Defect formation energy and gap between filled and empty levels of point defects in crystals that contain zinc

This table covers defect formation energy and gap between filled and empty levels for 7 point defects in crystals that contain zinc. The numbers come from calculations. They were run in VASP with r2SCAN.

```
crystal        crystal structure                                             defect  defect formation energy (eV)  gap between filled and empty levels (eV)
MgZnO2                      R-3m                       Zn vacancy, cell of 31 atoms                          5.38                                       0.0
ZnCu2GeS4                  I-42m                       Ge vacancy, cell of 31 atoms                          3.51                                       0.0
Zn3Hg3Te2Se3S               P31m                  Hg interstitial, cell of 37 atoms                          1.84                                       0.3
ZnO                     P4_2/mnm                  Cu interstitial, cell of 33 atoms                          2.74                                       0.0
Zn2Co3O8                  P6_3mc                Zn-on-Co antisite, cell of 26 atoms                          1.87                                       0.1
MgZn7O8                     Amm2  Mg-on-Zn antisite (site 3 of 4), cell of 32 atoms                         -2.52                                       1.5
Zn2Cd5Se6S                   R3m  Cd-on-Zn antisite (site 2 of 2), cell of 42 atoms                          0.03                                       1.1
```

There is an inverse trend here. Where the defect formation energy is higher, the gap between filled and empty levels is mostly smaller. All defects here carry no charge. Atoms are exchanged with the pure elements.